Calculated values of minimum optical phonon frequency, density, volume per atom and formation energy, crystals of four elements

Values of minimum optical phonon frequency, density, volume per atom and formation energy were calculated for 7 crystals of four elements using SevenNet-l3i5 in SevenNet and are tabulated here.

| crystal | structure | min. optical phonon at Γ (cm⁻¹) | density (g/cm³) | volume per atom (Å³) | formation energy (eV/atom) |
|---|---|---|---|---|---|
| SiGeSn4O8 | P3m1 | −177.94 | 4.951 | 16.854 | −1.43 |
| Ba2Zr2Se5S | Amm2 | −43.12 | 5.103 | 28.764 | −1.64 |
| BaSc2ZrO6 | R32 | −230.96 | 5.063 | 13.593 | −3.15 |
| Ba2SrZr3O9 | P4/mmm | −53.17 | 5.681 | 15.199 | −3.22 |
| Li2Nb2Se3O3 | R3 | −120.81 | 4.774 | 16.855 | −1.46 |
| CoPdSbAs | Pmm2 | −33.58 | 8.671 | 17.332 | −0.29 |
| Ca2ZrHfO6 | P4/mmm | −215.80 | 5.242 | 14.124 | −3.15 |

Crystals with a higher minimum optical phonon frequency tend to have a larger volume per atom as well, though not without exception. Compare Ba2SrZr3O9 and SiGeSn4O8: the minimum optical phonon frequency is −53.17 cm⁻¹ for Ba2SrZr3O9 and −177.94 cm⁻¹ for SiGeSn4O8, so Ba2SrZr3O9 has the higher minimum optical phonon frequency. Its volume per atom is nevertheless smaller, at 15.199 Å³ against 16.854 Å³. The volume per atom ranges from 13.593 Å³ for BaSc2ZrO6 to 28.764 Å³ for Ba2Zr2Se5S. In the phonon frequency table, a negative value stands for an imaginary frequency, which indicates that the structure is unstable as given.